Poisson's ratio, shear modulus and longitudinal speed of sound of selected crystals that contain sulfur

For 14 crystals that contain sulfur, the Poisson's ratio, shear modulus and longitudinal speed of sound given below were computed with UPET at the PET-OMat-S level.

| crystal | structure | Poisson's ratio | shear modulus (GPa) | longitudinal speed of sound (km/s) |
|---|---|---|---|---|
| MgCd2HgS4 | I-42m | 0.35 | 18 | 4.03 |
| Pb5TeS4 | R-3m | 0.27 | 25 | 3.28 |
| MnPbS2 | C2/m | 0.31 | 27 | 3.96 |
| AlAgTeS | I2_12_12_1 | 0.34 | 16 | 3.72 |
| ZnCd2HgS4 | Pc | 0.34 | 20 | 3.97 |
| Mg2Hg6Te6SeS | R3m | 0.33 | 13 | 2.82 |
| B2TeS2 | I4_1md | 0.20 | 56 | 5.97 |
| W2SO9 | Cmmm | 0.20 | 122 | 7.64 |
| BaTiAg2S4 | I222 | 0.32 | 14 | 3.50 |
| CdZnS2 | P-4m2 | 0.32 | 25 | 4.62 |
| MgMnS2 | P-4m2 | 0.35 | 19 | 5.59 |
| Pb8Te3SeS4 | Pm | 0.28 | 17 | 2.68 |
| La4SeS3 | Pm-3m | 0.33 | 30 | 4.52 |
| CdAg2PbTeS3 | Cm | 0.37 | 12 | 3.26 |

The highest longitudinal speed of sound in the table, 7.64 km/s, belongs to W2SO9, and the lowest, 2.68 km/s, to Pb8Te3SeS4. The shear modulus generally follows the longitudinal speed of sound, being higher in crystals whose longitudinal speed of sound is higher. One departure from the trend concerns MgMnS2 and MnPbS2: the longitudinal speed of sound of MgMnS2 is higher (5.59 km/s versus 3.96 km/s), yet its shear modulus (19 GPa) is lower than that of MnPbS2 (27 GPa). Likewise, MgCd2HgS4 does not follow the trend when compared with Pb5TeS4: its longitudinal speed of sound is higher (4.03 km/s against 3.28 km/s), whereas its shear modulus, at 18 GPa, is lower than the 25 GPa of Pb5TeS4. For the 4 entries that contain lead, the mean longitudinal speed of sound amounts to 3.29 km/s, as against 4.64 km/s for the rest.